### Calculated density and minimum direct gap for crystals of space group P-3m1 that contain oxygen

For each of 6 crystals of space group P-3m1 that contain oxygen, the density and minimum direct gap were calculated with vdW-DF3-opt2, using Quantum ESPRESSO, and are entered in the table.

```
crystal     density (g/cm³)  minimum direct gap (eV)
Mg4ZnCdO6             5.065                    2.184
Ba3Zr2PbO9            6.892                    2.994
Ba3Zr2HfO9            6.865                    3.522
Ba3Zr2TiO9            6.158                    2.747
Mg4ZnHgO6             6.143                    1.121
Mg4ZnSnO6             4.956                    1.195
```

The density broadly follows the minimum direct gap: a larger minimum direct gap usually comes with a higher density. Against the trend, Mg4ZnCdO6 has a density of 5.065 g/cm³, lower than the 6.143 g/cm³ of Mg4ZnHgO6, even though its minimum direct gap of 2.184 eV is larger than the 1.121 eV of Mg4ZnHgO6. Range of density: from 4.956 g/cm³ for Mg4ZnSnO6 up to 6.892 g/cm³ for Ba3Zr2PbO9. Taking only the 3 crystals that contain zirconium gives a mean density of 6.638 g/cm³. All other entries give 5.388 g/cm³.